## Data: substitution energy and maximum gap near the Fermi level of point defects in crystals that contain yttrium

6 point defects in crystals that contain yttrium, substitution energy and maximum gap near the Fermi level. All values calculated with PBEsol in Quantum ESPRESSO.

```json
[
  {"crystal": "YScInN3", "crystal structure": "P3m1", "defect": "Ti-doped, cell of 24 atoms", "substitution energy (eV)": 1.10, "max. gap near the Fermi level (eV)": 0.8},
  {"crystal": "YNbO4", "crystal structure": "P2/c", "defect": "Sc-doped, cell of 24 atoms", "substitution energy (eV)": 0.91, "max. gap near the Fermi level (eV)": 3.3},
  {"crystal": "YSc2InN4", "crystal structure": "I4/mmm", "defect": "S-doped, cell of 32 atoms", "substitution energy (eV)": 0.58, "max. gap near the Fermi level (eV)": 0.4},
  {"crystal": "YTaO4", "crystal structure": "P2/c", "defect": "La-doped, cell of 24 atoms", "substitution energy (eV)": 0.45, "max. gap near the Fermi level (eV)": 4.0},
  {"crystal": "Y3Al2GaIn2N8", "crystal structure": "Cm", "defect": "Ti-doped, cell of 32 atoms", "substitution energy (eV)": -0.09, "max. gap near the Fermi level (eV)": 1.0},
  {"crystal": "YScIn2N4", "crystal structure": "R3m", "defect": "Zr-doped, cell of 32 atoms", "substitution energy (eV)": -0.09, "max. gap near the Fermi level (eV)": 0.9}
]
```

The largest maximum gap near the Fermi level belongs to La-doped YTaO4, at 4.0 eV. The smallest belongs to S-doped YSc2InN4, at 0.4 eV. No clear connection between maximum gap near the Fermi level and substitution energy is apparent here. Of the crystals listed, 3 contain scandium. Their mean maximum gap near the Fermi level is 0.7 eV, against 2.8 eV for the others.